Calculated values of the formation energy and net spin moment per atom are reported for 14 crystals of three elements. All calculations were performed with GPAW 26.7.0 at the PBEsol level.

| crystal | structure | formation energy (eV/atom) | net moment per atom (μB) |
|---|---|---|---|
| Fe3Co2Cu7 | P-4m2 | 0.169 | 0.953 |
| FeSnPb | Ima2 | 0.128 | 0.567 |
| CoNiCu | C2 | 0.095 | 0.730 |
| CoNi2Pd | Pmm2 | 0.081 | 0.869 |
| AlCo3Cu4 | P3m1 | 0.077 | 0.598 |
| Mn3Ga2Co3 | P-4m2 | -0.053 | 1.343 |
| YMn2Al3 | P6/mmm | -0.257 | 0.836 |
| FeCoO2 | P-3m1 | -0.679 | 1.709 |
| KFeCl3 | Pnma | -1.249 | 0.800 |
| BaCuO3 | P6_3/mmc | -1.309 | 0.200 |
| V2TeO2 | I4_1md | -1.360 | 0.566 |
| ZrMnO3 | R3c | -2.538 | 1.000 |
| HfMnO3 | R3c | -2.552 | 1.000 |
| LaCeO3 | P3m1 | -3.355 | 0.200 |

The formation energies range from -3.355 eV/atom for LaCeO3 to 0.169 eV/atom for Fe3Co2Cu7. Within this table, the formation energy shows no systematic dependence on the net spin moment per atom.

The 6 crystals that contain oxygen show a mean formation energy of -1.966 eV/atom, compared with -0.126 eV/atom for the remaining ones. Similar net spin moments per atom are obtained for FeSnPb and V2TeO2 (0.567 μB against 0.566 μB), whereas their formation energies are clearly distinct (0.128 eV/atom against -1.360 eV/atom).